### Exercise: band gap and formation energy for a set of crystals that contain gallium

For this exercise, the band gap and formation energy of 13 crystals that contain gallium were calculated with LDA, using VASP, and collected in the table below.

```json
[
  {"crystal": "Al3Ga4InSb8 (R3m)", "band gap (eV)": 0.15, "formation energy (eV/atom)": -0.11},
  {"crystal": "Ga4CuRu (Pmmm)", "band gap (eV)": 0.00, "formation energy (eV/atom)": -0.14},
  {"crystal": "Ga5PbP4 (R3m)", "band gap (eV)": 0.00, "formation energy (eV/atom)": -0.24},
  {"crystal": "Ga3AsP2 (P3m1)", "band gap (eV)": 1.21, "formation energy (eV/atom)": -0.38},
  {"crystal": "LiGa2Co (Heusler)", "band gap (eV)": 0.00, "formation energy (eV/atom)": -0.39},
  {"crystal": "GaB2AsN2 (Cm)", "band gap (eV)": 0.15, "formation energy (eV/atom)": -0.39},
  {"crystal": "Mn2CrGaN (P4_2/mmc)", "band gap (eV)": 0.00, "formation energy (eV/atom)": -0.48},
  {"crystal": "CeGaNi (P-62m)", "band gap (eV)": 0.00, "formation energy (eV/atom)": -0.59},
  {"crystal": "GaNO4 (P3_121)", "band gap (eV)": 4.04, "formation energy (eV/atom)": -0.97},
  {"crystal": "GaAl3N4 (P-43m)", "band gap (eV)": 3.35, "formation energy (eV/atom)": -1.49},
  {"crystal": "AlGa3O6 (R3)", "band gap (eV)": 3.61, "formation energy (eV/atom)": -2.55},
  {"crystal": "MgAl3GaCdO8 (R3m)", "band gap (eV)": 3.31, "formation energy (eV/atom)": -2.90},
  {"crystal": "La2GaInO6 (R-3)", "band gap (eV)": 3.62, "formation energy (eV/atom)": -2.97}
]
```

Of all entries, Al3Ga4InSb8 had the highest formation energy (-0.11 eV/atom) and La2GaInO6 the lowest formation energy (-2.97 eV/atom). The table showed a tendency for the formation energy to be lower in crystals whose band gap was larger. This did not hold for Ga3AsP2 and CeGaNi. Although the band gap was larger for Ga3AsP2 (1.21 eV) than for CeGaNi (0.00 eV), the formation energy of Ga3AsP2 (-0.38 eV/atom) was higher than that of CeGaNi (-0.59 eV/atom). Taking only the 4 crystals that contain oxygen, we obtained a mean formation energy of -2.35 eV/atom, compared with -0.47 eV/atom for all others.